# Sheets that contain selenium: band gap and ionisation energy

We calculated the band gap and ionisation energy of 7 sheets that contain selenium with optB86b-vdW. The calculations used VASP. The table gives the results. The structures come from an earlier relaxation with rev-vdW-DF2.

```json
[
  {"crystal": "Ge2SeS", "form": "single layer", "band gap (eV)": 1.393, "ionisation energy (eV)": 4.78},
  {"crystal": "WTeSe", "form": "single layer", "band gap (eV)": 1.185, "ionisation energy (eV)": 4.99},
  {"crystal": "MoTeSe", "form": "2 layers", "band gap (eV)": 0.989, "ionisation energy (eV)": 5.14},
  {"crystal": "GeSe", "form": "4 layers", "band gap (eV)": 0.839, "ionisation energy (eV)": 4.67},
  {"crystal": "PtSeS", "form": "2 layers", "band gap (eV)": 0.546, "ionisation energy (eV)": 5.43},
  {"crystal": "ZrSe2", "form": "single layer", "band gap (eV)": 0.443, "ionisation energy (eV)": 5.72},
  {"crystal": "ZrSn2Se6", "form": "2 layers", "band gap (eV)": 0.207, "ionisation energy (eV)": 6.00}
]
```

The band gap ranges from 0.207 eV for ZrSn2Se6 to 1.393 eV for Ge2SeS. The band gap largely runs against the ionisation energy. Crystals with a higher ionisation energy mostly show a smaller band gap. Compare WTeSe with GeSe. The ionisation energy of WTeSe is higher, at 4.99 eV against 4.67 eV. But its band gap is larger, at 1.185 eV against 0.839 eV.